Point defects in crystals that contain oxygen: computed maximum gap near the Fermi level and maximum atomic spin moment

The calculations covered 8 point defects in crystals that contain oxygen. They were done in VASP with optB88-vdW. The table records the maximum gap near the Fermi level and maximum atomic spin moment for each. The geometries came from an earlier relaxation with r2SCAN.

| crystal | crystal structure | defect | max. gap near the Fermi level (eV) | max. spin moment of an atom (μB) |
|---|---|---|---|---|
| Sc2AlGaO6 | Cm | 25% Mg | 2.84 | 0.5 |
| BaGeB2O6 | R-3 | Ga-doped, cell of 70 atoms | 4.12 | 0.1 |
| RbSO2F | P2_1/m | 12.5% H | 1.84 | 0.3 |
| BiFeO3 | R3c | O vacancy, cell of 39 atoms | 0.39 | 3.6 |
| YTaO4 | P2/c | Y-on-Ta antisite, cell of 24 atoms | 3.61 | 0.4 |
| TiZnO3 | R3c | Cu-doped, cell of 40 atoms | 1.61 | 0.6 |
| PbTiO3 | P4mm | Re-doped, cell of 40 atoms | 0.70 | 2.0 |
| HfTiO4 | P2_12_12 | Nb-doped, cell of 24 atoms | 2.80 | 0.3 |

The O vacancy in BiFeO3 had the largest maximum atomic spin moment in the table, 3.6 μB. Ga-doped BaGeB2O6 had the smallest, 0.1 μB. A larger maximum gap near the Fermi level generally went with a smaller maximum atomic spin moment. This was a tendency, not a strict rule. Compare Sc2AlGaO6 with 25% Mg with RbSO2F with 12.5% H. The maximum gap near the Fermi level of Sc2AlGaO6 with 25% Mg was 2.84 eV, that of RbSO2F with 12.5% H was 1.84 eV. The maximum atomic spin moment came to 0.5 μB and 0.3 μB. So the maximum atomic spin moment of Sc2AlGaO6 with 25% Mg was larger, against the tendency.